Below are 9 crystals with the spinel structure that contain sulfur with their formation energy, band gap, density and lattice parameter a. All values were calculated with LDA using VASP.

| crystal | formation energy (eV/atom) | band gap (eV) | density (g/cm³) | a (Å) |
|---|---|---|---|---|
| Tm2CdS4 | -1.55 | 0.000 | 5.896 | 10.924 |
| Co2NiS4 | -0.73 | 0.000 | 5.319 | 9.131 |
| Co2CuS4 | -0.65 | 0.000 | 5.184 | 9.258 |
| MgCo2S4 | -0.84 | 0.578 | 4.070 | 9.592 |
| CaCo2S4 | -0.88 | 0.749 | 3.926 | 9.893 |
| MgMn2S4 | -0.82 | 0.000 | 3.752 | 9.758 |
| Al2CdS4 | -1.11 | 2.448 | 3.709 | 10.180 |
| Sc2CdS4 | -1.69 | 0.657 | 3.707 | 10.581 |
| MgSc2S4 | -1.93 | 1.329 | 2.790 | 10.491 |

On the whole, a larger band gap goes along with a lower density in this table. MgCo2S4 doesn't follow this tendency: its band gap is larger than that of MgMn2S4 (0.578 eV against 0.000 eV), yet its density is higher (4.070 g/cm³ against 3.752 g/cm³).